Below are calculated minimum optical phonon frequency, bulk modulus and volume per atom for 10 crystals that contain beryllium. The calculations used PET-OMat-S and ran in UPET 0.3.1.

```
crystal            min. optical phonon at Γ (cm⁻¹)  bulk modulus (GPa)  volume per atom (Å³)
BeAl2SiN4 (I-42m)                           368.16                 204                   9.6
Be2AlGaIr4 (R-3m)                            94.99                 236                  12.6
YTaBe2Si2 (P-3m1)                           147.21                 133                  14.9
BeCuS2 (P-4m2)                              134.00                  84                  16.0
Be5Hg2TeS6 (R3m)                             15.42                  66                  18.8
BeHgS2 (P3m1)                                63.96                  63                  20.0
Na2Be3S4 (P-6m2)                             53.64                  37                  20.4
Be3Cd3SeS5 (Cm)                              39.74                  64                  20.4
BeCdSeS (R3m)                                83.49                  57                  21.5
Be4HgTe5 (I-4)                               56.77                  51                  25.0
```

The bulk modulus and the volume per atom tend to move in opposite directions. Where the bulk modulus is higher, the volume per atom is usually smaller. BeCdSeS and Na2Be3S4 go against the trend. The bulk modulus is 57 GPa for BeCdSeS and 37 GPa for Na2Be3S4. But the volume per atom is 21.5 Å³ for BeCdSeS and 20.4 Å³ for Na2Be3S4, so it is larger for BeCdSeS. 6 crystals in the table contain sulfur. Their mean bulk modulus is 62 GPa. For the rest, it is 156 GPa.